Exercise: band gaps for a set of crystals of space group Cm

Consider the following 10 crystals of space group Cm. Their band gaps were calculated using VASP at the r2SCAN level, and the results are given in the table. Before these calculations were made, each structure was relaxed using LDA. Unlike the other columns, the mean atomic mass needs no calculation beyond the formula itself.

```
crystal	band gap (eV)	mean atomic mass (u)
Al2Ga3BSb5As	0.3	80
Si7Ge8C	0.0	49
TaSiGe	0.0	94
Al4Ni8BiSb3	0.0	72
AlGa4As5	1.4	68
GaAl3As4	1.6	56
AlB5N6	5.2	14
VCd2AsO7	3.3	42
Mg2Ti3SnO10	3.4	29
Ga3AlAs4	1.2	67
```

As a general tendency, where the band gap is larger, the mean atomic mass is lower. This does not hold for every pair. Although the band gap of AlGa4As5 (1.4 eV) is larger than that of Si7Ge8C (0.0 eV), the mean atomic mass of AlGa4As5 is higher: 68 u against 49 u.